Using VASP 6.6.1 with HSE06, we computed mean nearest-neighbour distance and band gap for 8 single layers that contain selenium. The values follow.

| crystal | mean nearest-neighbour distance (Å) | band gap (eV) |
|---|---|---|
| Mo2SeS3 | 2.405 | 2.180 |
| Mo4TeSe2S5 | 2.431 | 2.063 |
| TaMoSe2S2 | 2.452 | 0.000 |
| Mo2Te2SeS | 2.512 | 1.802 |
| Mo4Te5Se2S | 2.548 | 1.688 |
| Mo2Te3Se | 2.610 | 1.664 |
| GeTeSe | 2.637 | 0.000 |
| GeBiSbSe4 | 2.718 | 0.390 |

Where the band gap is larger, the mean nearest-neighbour distance is usually smaller. One case against the tendency is Mo2Te3Se versus TaMoSe2S2: band gap 1.664 eV against 0.000 eV, but mean nearest-neighbour distance 2.610 Å against 2.452 Å, so the mean nearest-neighbour distance of Mo2Te3Se is larger. For the 5 entries that contain sulfur, the mean band gap comes to 1.547 eV, compared with 0.685 eV for the rest.